**Sheets that contain chromium: computed work function, net spin moment per atom, layer spacing and mean nearest-neighbour distance**

Listed below are the work function, net spin moment per atom, layer spacing and mean nearest-neighbour distance of 11 sheets that contain chromium. The values were calculated with VASP at the rev-vdW-DF2 level.

| crystal | form | work function (eV) | net moment per atom (μB) | layer spacing (Å) | mean nearest-neighbour distance (Å) |
|---|---|---|---|---|---|
| CrPt3Se8 | 2 layers | 5.546 | 0.23 | 5.1432 | 2.52 |
| TiCrS4 | 2 layers | 6.145 | 0.35 | 5.6308 | 2.35 |
| NbCrSe2S2 | 2 layers | 5.492 | 0.41 | 5.9811 | 2.43 |
| HfCrTe2S2 | 2 layers | 5.441 | 0.41 | 6.3772 | 2.53 |
| TiCrTe4 | 2 layers | 5.133 | 0.42 | 6.6557 | 2.71 |
| TaCrSe4 | 2 layers | 5.310 | 0.44 | 6.2462 | 2.52 |
| TaCrTe4 | 2 layers | 4.899 | 0.46 | 6.7416 | 2.71 |
| CrPSe4 | 2 layers | 5.383 | 0.49 | 6.3384 | 2.29 |
| MnCrP2S6 | 2 layers | 4.679 | 0.70 | 6.2813 | 2.15 |
| CrCuTe2 | 3 layers | 4.745 | 0.75 | 6.0687 | 2.63 |
| CrTe2 | 3 layers | 5.301 | 0.81 | 6.1301 | 2.68 |

Crystals with a larger work function tend to show a smaller net spin moment per atom. This tendency is not followed by CrPSe4 and TiCrTe4. Although the work function of CrPSe4 is larger (5.383 eV against 5.133 eV), its net spin moment per atom of 0.49 μB is larger than the 0.42 μB of TiCrTe4. For the 4 crystals that contain selenium, the net spin moment per atom averages 0.39 μB, against 0.56 μB for all other entries. The upper end of the net spin moment per atom range is occupied by CrTe2 (0.81 μB) and the lower end by CrPt3Se8 (0.23 μB).